Table of change in volume per atom and density of states near the Fermi level for point defects in crystals that contain titanium

Calculated values of change in volume per atom and density of states near the Fermi level for 11 point defects in crystals that contain titanium follow. All runs used LDA in Quantum ESPRESSO 7.5.

```
crystal    crystal structure                      defect  change in volume (%)  DOS within 0.4 eV of the Fermi level (states/eV per atom)
ZrHfTiN3                P3m1                     16.7% F                 10.42                                                       0.44
Ti3CN2                P2_1/m                       25% B                  2.89                                                       0.29
TiWN                      Cm                    16.7% Zr                  2.40                                                       0.40
Ti2Nb3N5               P-6m2                      25% Hf                  2.00                                                       0.42
TiNiCu                  I4mm  Pd-doped, cell of 27 atoms                  1.48                                                       0.50
TiNbPb2O6             P4/mmm  Ta-doped, cell of 40 atoms                  1.13                                                       0.28
TiMoN2                 P-6m2                    11.1% Nb                  0.72                                                       0.30
Ti2Sn               P6_3/mmc                      25% Sb                 -0.13                                                       0.96
TiAlWC                 P-3m1                      25% Zn                 -0.36                                                       0.42
Hf2TiC3                 Immm                     16.7% N                 -1.02                                                       0.18
HfTi3Si8                C222   V-doped, cell of 24 atoms                 -1.26                                                       0.31
```

Change in volume per atom and density of states near the Fermi level show no clear relation in this table. The density of states near the Fermi level is highest for Ti2Sn with 25% Sb (0.96 states/eV per atom) and lowest for Hf2TiC3 with 16.7% N (0.18 states/eV per atom).